For 6 crystals that contain calcium, the density of states near the Fermi level and Fermi velocity were calculated with PBE+D3(BJ). The calculations were run in GPAW, and the results are collected in the table below. The structures were not relaxed at the level used here. They were relaxed beforehand with PBEsol. The column of mean atomic masses is derived from the formula, not from the calculations.

| crystal | structure | DOS within 0.2 eV of the Fermi level (states/eV per atom) | mean Fermi velocity (×10⁵ m/s) | mean atomic mass (u) |
|---|---|---|---|---|
| Ca2GaSb | Amm2 | 0.7 | 3.453 | 67.91 |
| Ca2N | R-3m | 0.3 | 4.613 | 31.39 |
| Ca2InSb | Amm2 | 0.7 | 3.642 | 79.18 |
| Ca2GaSn | Amm2 | 0.3 | 4.401 | 67.15 |
| Ca2CdSb | Amm2 | 0.3 | 4.843 | 78.58 |
| Ca2AlSb | Amm2 | 0.7 | 3.259 | 57.22 |

The Fermi velocity ranges from 3.259 ×10⁵ m/s for Ca2AlSb to 4.843 ×10⁵ m/s for Ca2CdSb. A higher Fermi velocity usually goes together with a lower density of states near the Fermi level in this table. In the sequence Ca2AlSb 3.259 ×10⁵ m/s, Ca2GaSb 3.453 ×10⁵ m/s, Ca2InSb 3.642 ×10⁵ m/s, each replacement down the group raises the Fermi velocity.